For this exercise we took 19 crystals that contain gallium and calculated their minimum direct gaps with PW91, using FLEUR MaX-R8.1. The results are in the table. All structures had been relaxed with PBEsol before we ran the calculations described here. The mean atomic mass depended only on the formula, so it was not part of the calculated results.

| crystal | minimum direct gap (eV) | mean atomic mass (u) |
|---|---|---|
| Al3GaO6 (R3) | 4.96 | 24.7 |
| GaAl3N4 (P3m1) | 3.37 | 25.8 |
| GaPO4 (I-4) | 5.14 | 27.4 |
| ScAl2GaN4 (P4mm) | 0.77 | 28.1 |
| AlGaO3 (Cm) | 3.37 | 28.9 |
| AlGa2BN4 (Pm) | 2.59 | 29.2 |
| GaAlN2 (P4/mmm) | 2.26 | 31.2 |
| GaAlN2 (R-3m) | 2.84 | 31.2 |
| ScGaN2 (C2/m) | 1.32 | 35.7 |
| GaN (wurtzite) | 1.95 | 41.9 |
| YGaN2 (P-3m1) | 0.67 | 46.7 |
| GaInCu2O4 (P2/m) | 0.65 | 47.0 |
| AlGaIn2N4 (Cm) | 0.88 | 47.8 |
| GaP (zinc blende) | 1.84 | 50.3 |
| LaGaO3 (cubic perovskite) | 3.68 | 51.3 |
| GaInN2 (P3m1) | 0.36 | 53.1 |
| Ga2AsP (R3m) | 0.96 | 61.3 |
| Ga3As2P (Imm2) | 0.86 | 65.0 |
| GaAlSb2 (P3m1) | 0.17 | 85.1 |

Next we compared the mean atomic mass with the minimum direct gap. Crystals with a higher mean atomic mass mostly had a smaller minimum direct gap, though not in every case. Not all crystals followed this. Compared with ScAl2GaN4, LaGaO3 had a higher mean atomic mass, 51.3 u against 28.1 u, and still a larger minimum direct gap, 3.68 eV against 0.77 eV. The mean minimum direct gap was 3.56 eV for the 5 crystals that contain oxygen and 1.49 eV for all the others. The minimum direct gap was largest for GaPO4 at 5.14 eV and smallest for GaAlSb2 at 0.17 eV.

A calculation of this kind could not tell us whether all of these crystals can be made. Several of them exist only on paper.